## Volume per atom and estimated Vickers hardness of crystals that contain indium

The following table contains calculated volume per atom and estimated Vickers hardness for 9 crystals that contain indium. All calculations used PBE and were run in the unnamed code.

<table>
<tr><th>crystal</th><th>volume per atom (Å³)</th><th>estimated Vickers hardness (GPa)</th></tr>
<tr><td>AlIn2N3 (Cmc2_1)</td><td>14.0</td><td>10.2</td></tr>
<tr><td>Ga3In2P5 (C2)</td><td>22.9</td><td>6.3</td></tr>
<tr><td>AlInAs2 (P-4m2)</td><td>26.3</td><td>4.8</td></tr>
<tr><td>GaIn3As2P2 (R3m)</td><td>26.5</td><td>4.6</td></tr>
<tr><td>Al2In4As5P (P1)</td><td>26.8</td><td>4.6</td></tr>
<tr><td>In4AsP3 (P-43m)</td><td>27.2</td><td>4.5</td></tr>
<tr><td>In2SbP (P-4m2)</td><td>31.2</td><td>3.6</td></tr>
<tr><td>Al2GaInSb4 (P-4m2)</td><td>31.6</td><td>4.0</td></tr>
<tr><td>Al3GaIn2Sb6 (P3m1)</td><td>32.2</td><td>3.6</td></tr>
</table>

A mean estimated Vickers hardness of 3.7 GPa is found for the 3 crystals that contain antimony, and a mean of 5.8 GPa for all others. As a rule, though not in every case, the volume per atom is smaller for crystals whose estimated Vickers hardness is higher. The trend does not hold for Al2GaInSb4 and In2SbP. The estimated Vickers hardness is higher for Al2GaInSb4 (4.0 GPa) than for In2SbP (3.6 GPa), but the volume per atom of Al2GaInSb4, 31.6 Å³, is larger than the 31.2 Å³ of In2SbP.

It should be borne in mind that these calculations give no indication of whether every crystal listed can be synthesised. Some are known only as hypothetical structures.